Computed values of the density, Young's modulus and band gap are given for 9 crystals that contain hydrogen. We used r2SCAN+D3(BJ) within GPAW.

```
crystal           density (g/cm³)  Young's modulus (GPa)  band gap (eV)
Na4HF3 (Pm-3m)               2.54                   80.5            6.1
Na4H3F (Pm-3m)               1.84                   61.6            4.5
NaH (rock salt)              1.49                   54.4            4.5
Ca2H2BrCl (P4mm)             3.10                   64.8            4.4
Na2HF (P4/mmm)               2.18                   71.2            4.3
KH (rock salt)               1.55                   28.1            3.9
KNa3H4 (Pm-3m)               1.47                   42.7            3.5
KNaH2 (P4/mmm)               1.48                   36.4            3.0
K3NaH4 (Pm-3m)               1.50                   31.6            2.7
```

We observe a positive trend between the band gap and the Young's modulus. Exceptions may occur. The trend does not hold for NaH and Na2HF. NaH has a band gap of 4.5 eV, which is larger than the 4.3 eV of Na2HF. Its Young's modulus of 54.4 GPa is still lower than the 71.2 GPa of Na2HF. At 80.5 GPa, Na4HF3 shows the highest Young's modulus of the set. KH shows the lowest, with 28.1 GPa.